# Computed density and volume per atom for crystals that contain silicon

The table lists the density and volume per atom of 6 crystals that contain silicon, calculated with PBE+D3(BJ) in GPAW. The mean atomic mass is not a calculated result but follows directly from the chemical formula.

| crystal | mean atomic mass (u) | density (g/cm³) | volume per atom (Å³) |
|---|---|---|---|
| MoSi2 (I4/mmm) | 50.7 | 6.393 | 13.17 |
| SrAl2Si2 (P-3m1) | 39.6 | 2.977 | 22.06 |
| TiSi (Cmmm) | 38.0 | 4.533 | 13.91 |
| TiSi2 (P6/mmm) | 34.7 | 4.256 | 13.53 |
| SiO2 (P6_222) | 20.0 | 2.369 | 14.04 |
| SiO2 (R32) | 20.0 | 2.045 | 16.26 |

No crystal in the table exceeds SrAl2Si2 in volume per atom, at 22.06 Å³, and none falls below MoSi2, at 13.17 Å³. Ordered by density, the crystals fall roughly into the reverse order of volume per atom. SrAl2Si2 is an exception: its density is higher than that of SiO2 (P6_222) (2.977 g/cm³ against 2.369 g/cm³), yet its volume per atom is larger (22.06 Å³ against 14.04 Å³). Although the atoms of SrAl2Si2 take up more room than those of SiO2 (P6_222), SrAl2Si2 is the denser crystal. Density is mean atomic mass over volume per atom, and the mean atomic mass of SrAl2Si2, 39.6 u, exceeds that of SiO2 (P6_222), 20.0 u, enough to outweigh the larger volume.